Below are 13 crystals of space group P3m1. Their effective hole mass and minimum direct gap were calculated using PBE+D3(BJ) as implemented in GPAW 26.7.0. Unlike the other columns, the mean atomic mass comes straight from the formula rather than from the calculations.

```
crystal     hole mass (mₑ)  mean atomic mass (u)  minimum direct gap (eV)
W4TeS7                 0.9                    91                      1.0
GeSn3SeS7              0.9                    61                      0.7
W4SeS7                 0.8                    87                      1.4
Ag4I3Cl                0.7                   106                      1.1
ZnPb2I6                0.6                   138                      1.8
ZrSn2SeS5              0.6                    63                      1.1
ZrSn3Se6S2             0.6                    82                      0.9
HfSn4Se2S8             0.6                    71                      1.1
Sn5SeS9                0.5                    64                      1.2
Hf5SeS9                0.3                    84                      1.3
AlGa2P3                0.3                    43                      1.8
Zn2TeS                 0.2                    73                      0.3
In8Se7S                0.1                    94                      0.3
```

The values give no clear sign that mean atomic mass and effective hole mass are connected in this set.